Listed below are the density, volume per atom, minimum optical phonon frequency and maximum zone-centre phonon frequency without LO shift of 9 crystals of three elements, as calculated in GPAW with PBEsol.

```
crystal                density (g/cm³)  volume per atom (Å³)  min. optical phonon at Γ (cm⁻¹)  max. phonon at Γ, no LO shift (cm⁻¹)
Ni2HgGe (Heusler)                 11.8                  13.8                            128.1                                   177
InNi2Ge (Heusler)                  9.2                  13.7                            115.0                                   191
FeSiAs (half-Heusler)              6.3                  13.9                            229.9                                   287
Ba2NCl (R-3m)                      5.0                  27.1                             68.3                                   360
Li2CdPt (F-43m)                    8.6                  15.6                            133.6                                   373
KLuF4 (R-3m)                       5.3                  15.2                             77.8                                   466
ZrTiN2 (P4/mmm)                    6.5                  10.7                            227.0                                   578
Ga2BAs3 (I-4m2)                    5.3                  19.6                             68.0                                   582
HfTaC2 (P4/mmm)                   13.8                  11.6                            163.3                                   654
```

As a general tendency, rather than a rule, the crystals with a larger volume per atom are those with a lower density. The tendency does not hold for Ni2HgGe and ZrTiN2. The volume per atom is 13.8 Å³ for Ni2HgGe and 10.7 Å³ for ZrTiN2, but the density of Ni2HgGe, 11.8 g/cm³, is higher than the 6.5 g/cm³ of ZrTiN2. The atoms of Ni2HgGe have a mean mass of 97.65 u, compared with 41.78 u for ZrTiN2. This alone explains why Ni2HgGe is the denser of the two despite its larger volume per atom, since density is obtained by dividing the mean atomic mass by the volume per atom. In volume per atom, Ni2HgGe and FeSiAs are almost equal, at 13.8 Å³ and 13.9 Å³. In density, by contrast, they differ distinctly, at 11.8 g/cm³ and 6.3 g/cm³.